## Point defects in crystals that contain mercury: computed change in volume per atom and distance to the site's neighbours

PET-MAD-S 1.6 calculations with UPET 0.3.1 were performed for 11 point defects in crystals that contain mercury, and the resulting change in volume per atom and distance to the site's neighbours are given in the table.

\begin{tabular}{lrrrr}
\hline
crystal & crystal structure & defect & change in volume (\%) & mean distance to neighbours (Å) \\
\hline
HgP4 & P2\_1/c & Se-doped, cell of 30 atoms & 1.067 & 2.32 \\
CuHg3S4 & Pmm2 & 16.7\% Ga & -2.549 & 2.32 \\
Hg5TeS4 & I-4m2 & 25\% As & 1.691 & 2.60 \\
CdHgS2 & Cm & 12.5\% Bi & 1.731 & 2.71 \\
Ag2HgSnSe2S2 & C2 & 25\% Au & -0.831 & 2.75 \\
MgCd2Hg3Te6 & P3m1 & 16.7\% Au & -1.590 & 2.76 \\
Hg2SiGeP4 & I-4 & Te-doped, cell of 40 atoms & 2.087 & 2.76 \\
MgHgTe2 & R3m & Na-doped, cell of 28 atoms & 0.871 & 2.97 \\
Ag5HgSn2 & Pm & Cd-doped, cell of 32 atoms & -0.925 & 3.00 \\
Mg6HgSn & P4/mmm & As-doped, cell of 32 atoms & -1.253 & 3.11 \\
LiHg3 & P6\_3/mmc & 16.7\% Mg, +1.2\% biaxial strain in the (0001) plane & 0.115 & 3.13 \\
\hline
\end{tabular}

A clear connection between change in volume per atom and distance to the site's neighbours cannot be established from these data. The mean change in volume per atom is -1.003 % for the 3 members that contain tin and 0.428 % for the remainder of the set.